Point defects in crystals that contain oxygen and their calculated gap between filled and empty levels, maximum atomic spin moment, outward shift of the neighbours and defect formation energy

The table below lists 10 point defects in crystals that contain oxygen with their gap between filled and empty levels, maximum atomic spin moment, outward shift of the neighbours and defect formation energy. All of these values come from r2SCAN+D4 calculations run in the unnamed code.

| crystal | crystal structure | defect | gap between filled and empty levels (eV) | max. spin moment of an atom (μB) | mean outward shift of neighbours (Å) | defect formation energy (eV) |
|---|---|---|---|---|---|---|
| Ba2BiSbCl2O4 | Amm2 | Cl vacancy (21-fold site), cell of 29 atoms | 0.579 | 0.017 | 0.000 | 4.75 |
| LiHO | P4/nmm | Li vacancy, cell of 47 atoms | 0.000 | 0.072 | 0.158 | 5.48 |
| Na2SO4 | Fddd | Na vacancy, cell of 41 atoms | 0.000 | 0.072 | 0.163 | 5.26 |
| InGaZnO4 | Imma | Zn-on-In antisite, cell of 28 atoms | 0.000 | 0.130 | -0.072 | 2.13 |
| MgZnSiO4 | Imma | Zn vacancy, cell of 27 atoms | 0.000 | 0.201 | 0.084 | 5.47 |
| Mg3ZnO4 | Cmmm | Zn vacancy, cell of 31 atoms | 0.000 | 0.217 | 0.109 | 5.96 |
| MgZnCdO3 | P3m1 | Cd vacancy, cell of 23 atoms | 0.000 | 0.267 | 0.099 | 4.33 |
| MgZn3Cd2O6 | Cm | Cd vacancy (site 1 of 2), cell of 35 atoms | 0.000 | 0.370 | 0.029 | 5.41 |
| Ba2SiO4 | Pnma | Ba vacancy (20-fold site), cell of 27 atoms | 0.042 | 0.498 | 0.108 | 9.36 |
| AlGaO3 | R3c | Al vacancy, cell of 39 atoms | 0.130 | 0.526 | 0.165 | 13.21 |

The outward shift of the neighbours spans from -0.072 Å for the Zn-on-In antisite in InGaZnO4 up to 0.165 Å for the Al vacancy in AlGaO3. If you sort by outward shift of the neighbours, the defect formation energy tends to climb along with it. It is a tendency, not a strict rule. Not every pair fits. For the Na vacancy in Na2SO4 the outward shift of the neighbours is 0.163 Å and for the Ba vacancy in Ba2SiO4 it is 0.108 Å, so the Na vacancy in Na2SO4 is ahead there. Its defect formation energy, however, is lower: 5.26 eV for the Na vacancy in Na2SO4, 9.36 eV for the Ba vacancy in Ba2SiO4. The 5 crystals that contain zinc have a mean outward shift of the neighbours of 0.050 Å. For the rest, the mean is 0.119 Å.

We treat the defects as neutral, and the energies refer to exchanging atoms with the pure elements.